### Crystals that contain gallium, elastic constant C44, minimum optical phonon frequency and Debye temperature

Here are calculated elastic constant C44, minimum optical phonon frequency and Debye temperature for 16 crystals that contain gallium. The calculations were done with MACE-MPA-0 in MACE 0.3.16.

\begin{tabular}{lrrrr}
\hline
crystal & structure & C44 (GPa) & min. optical phonon at Γ (cm⁻¹) & elastic Debye temperature (K) \\
\hline
Ga4C & R-3m & 17.4 & 20.1 & 225.1 \\
TbZn2Ga & Heusler & 2.6 & 127.6 & 100.2 \\
AlGaBP3 & P3m1 & 37.1 & 87.0 & 445.6 \\
GaIn4As2P3 & R3m & 22.4 & 34.3 & 257.6 \\
GaAuSe2 & R3m & 5.0 & 38.7 & 125.2 \\
MgZnGa4O8 & F-43m & 100.8 & 121.2 & 548.1 \\
NaGa6Pd & P4/mmm & 17.2 & 43.6 & 206.5 \\
LiGa3As2Se2 & P-4m2 & 27.8 & 54.3 & 259.3 \\
GdGaO3 & cubic perovskite & 83.3 & -115.9 & 487.6 \\
NbGaPb2O6 & P4/mmm & 65.1 & -131.1 & 414.7 \\
Y4GaN5 & R-3m & 71.7 & 58.9 & 461.4 \\
V4GaNi4Si3 & P-43m & 67.8 & 128.1 & 437.0 \\
TiGaCo2 & P4/mmm & 96.7 & 147.0 & 440.8 \\
Mn2GaCo4Sn & R-3m & 69.8 & 117.2 & 430.4 \\
SrGa2 & P6/mmm & 28.1 & 85.5 & 283.7 \\
GaIn6Sb7 & R3 & 16.1 & 48.3 & 188.1 \\
\hline
\end{tabular}

Crystals with a higher Debye temperature mostly have a higher elastic constant C44 as well, though not in every case. One case against the trend: for AlGaBP3 the Debye temperature is 445.6 K and the elastic constant C44 is 37.1 GPa, for Mn2GaCo4Sn the Debye temperature is 430.4 K and the elastic constant C44 is 69.8 GPa. The higher Debye temperature here comes with the lower elastic constant C44.

The highest Debye temperature in the table belongs to MgZnGa4O8 (548.1 K), the lowest to TbZn2Ga (100.2 K). For AlGaBP3 the Debye temperature is 445.6 K and for TiGaCo2 it is 440.8 K, nearly the same, while the elastic constant C44 is 37.1 GPa for AlGaBP3 and 96.7 GPa for TiGaCo2. I list imaginary phonon frequencies as negative numbers in the table. Any negative entry therefore means the structure is not stable as given.